**Volume per atom and density computed for crystals of space group Pm-3n**

For this table I ran VASP with PBE+D3(BJ) on 6 crystals of space group Pm-3n and took their volume per atom and density from the output. I added the mean atomic mass for comparison, but it comes straight from the formula rather than from the calculations.

```
crystal  mean atomic mass (u)  volume per atom (Å³)  density (g/cm³)
Ti3Pt                    84.7                 15.33              9.2
OF3                      18.2                 10.81              2.8
Nb3Sn                    99.4                 18.13              9.1
W                       183.8                 16.04             19.0
Ta                      180.9                 18.22             16.5
Mo3Si                    79.0                 14.35              9.1
```

There is a loose tendency for crystals with a larger volume per atom to have a higher mean atomic mass too. An exception I noticed is Nb3Sn: its volume per atom of 18.13 Å³ is above the 16.04 Å³ of W, but its mean atomic mass, 99.4 u, is lower than the 183.8 u I get for W. I find almost equal volumes per atom for Nb3Sn and Ta, 18.13 Å³ and 18.22 Å³, yet the mean atomic mass is 99.4 u for one and 180.9 u for the other. I get the largest volume per atom for Ta (18.22 Å³) and the smallest volume per atom for OF3 (10.81 Å³).